We calculated the Poisson's ratio, elastic constant C44 and elastic constant C33 of 12 crystals of four elements. The calculations used PET-MAD-S 1.6+D3(BJ) and were run in UPET.

| crystal | Poisson's ratio | C44 (GPa) | C33 (GPa) |
|---|---|---|---|
| ZnCdAsI (P3m1) | 0.2921 | 8.49 | 53.85 |
| Ga2In2TeSe3 (P3m1) | 0.2621 | 9.14 | 41.59 |
| SiSnSe3S (P3m1) | 0.2686 | 9.43 | 32.51 |
| AlGa2InSe4 (P3m1) | 0.2573 | 10.34 | 46.36 |
| CsRbTiF6 (P3m1) | 0.2664 | 16.93 | 46.20 |
| La2SeCl2F2 (R-3m) | 0.2754 | 19.07 | 46.82 |
| AlCd2AgTe4 (I-42m) | 0.3594 | 19.54 | 53.39 |
| Li2GaInS4 (I-42m) | 0.3017 | 26.61 | 61.96 |
| AlGa3In3P7 (R3m) | 0.2745 | 34.88 | 151.12 |
| GaInAsN (P3m1) | 0.3121 | 35.64 | 175.90 |
| AlCuTeS (P-4) | 0.3144 | 39.81 | 90.26 |
| Ba2ZrSnO6 (P4/mmm) | 0.2287 | 95.45 | 319.69 |

- The elastic constant C33 and the elastic constant C44 tend to rise together. A higher elastic constant C33 usually comes with a higher elastic constant C44.
- ZnCdAsI and CsRbTiF6 go against this. ZnCdAsI has a higher elastic constant C33 (53.85 GPa against 46.20 GPa), yet its elastic constant C44 is lower (8.49 GPa against 16.93 GPa).
- The elastic constant C44 ranges from 8.49 GPa for ZnCdAsI to 95.45 GPa for Ba2ZrSnO6.